The volume per atom and density of 17 crystals that contain selenium were obtained from PET-OMat-S calculations run in UPET 0.3.1, and the results are tabulated here. The mean atomic mass was obtained from the formula of each crystal, not from the calculations.

| crystal | volume per atom (Å³) | mean atomic mass (u) | density (g/cm³) |
|---|---|---|---|
| Mn2SeS (P-6m2) | 16.408 | 55.23 | 5.6 |
| Fe5CoSe6 (P-3m1) | 16.436 | 67.67 | 6.8 |
| Co3Sn2TeSe (R3m) | 17.868 | 88.68 | 8.2 |
| Ag2Bi2SeS3 (R-3m) | 23.323 | 101.11 | 7.2 |
| Zn3Cd5SeS7 (P3m1) | 24.316 | 66.35 | 4.5 |
| Mg3SeS2 (P3m1) | 24.340 | 36.00 | 2.5 |
| SnAs2Se4 (I-4m2) | 25.000 | 83.49 | 5.5 |
| Ge4Te2SeS (Pmm2) | 25.405 | 82.09 | 5.4 |
| Mn2Cd4Se3S3 (P3m1) | 26.580 | 74.38 | 4.6 |
| Ba2NbAlSe6 (P4/mmm) | 26.954 | 86.84 | 5.3 |
| SnPb5Se2S4 (P1) | 27.734 | 120.07 | 7.2 |
| ScGeSbTe2Se2 (I-4m2) | 28.596 | 93.21 | 5.4 |
| Zn2Cd3Te2Se2S (Cm) | 28.678 | 91.32 | 5.3 |
| KBiP2Se6 (P2_1) | 29.250 | 78.39 | 4.5 |
| HgSe (P3_221) | 29.333 | 139.78 | 7.9 |
| Pb5Se4S (I4/mmm) | 29.452 | 138.39 | 7.8 |
| Pb5Te2Se3 (R-3m) | 32.119 | 152.81 | 7.9 |

Where the volume per atom was larger, the mean atomic mass was usually higher too. KBiP2Se6 and Ag2Bi2SeS3 went against this. With a volume per atom of 29.250 Å³, KBiP2Se6 exceeded Ag2Bi2SeS3, at 23.323 Å³, yet the mean atomic mass of KBiP2Se6 was 78.39 u and thus lower than the 101.11 u of Ag2Bi2SeS3. Of the crystals in the table, 3 contain lead. Their volume per atom averaged 29.768 Å³, whereas the others averaged 24.463 Å³. No crystal in the table had a volume per atom above that of Pb5Te2Se3, which was 32.119 Å³, or below that of Mn2SeS, which was 16.408 Å³. A pair with nearly equal volume per atom was KBiP2Se6, at 29.250 Å³, and HgSe, at 29.333 Å³. The mean atomic mass was 78.39 u for the first and 139.78 u for the second.